8 cobalt-doped crystals are listed below with their substitution energy and density of states near the Fermi level. All values were calculated with PBE in GPAW.

| crystal | crystal structure | defect | substitution energy (eV) | DOS within 0.4 eV of the Fermi level (states/eV per atom) |
|---|---|---|---|---|
| Si2GeC | Pmm2 | Co-doped, cell of 32 atoms | -2.70 | 0.203 |
| SiGe2Sn | Pm | Co-doped, cell of 24 atoms | 1.08 | 0.251 |
| PtSi | Pnma | Co-doped, cell of 32 atoms | 0.11 | 0.268 |
| Cu | fcc | Co-doped, cell of 27 atoms | 0.62 | 0.401 |
| PdSbTe | P2_13 | Co-doped, cell of 24 atoms | 0.62 | 0.477 |
| CuS2 | Pa-3 | Co-doped, cell of 24 atoms | -0.89 | 0.484 |
| GaCuTe2 | R-3m | Co-doped, cell of 28 atoms | -0.09 | 0.518 |
| PdSe2 | Pa-3 | Co-doped, cell of 24 atoms | 0.01 | 0.594 |

The substitution energy and the density of states near the Fermi level show no consistent connection here. Defect energies are for neutral defects and for atoms exchanged with the pure elements.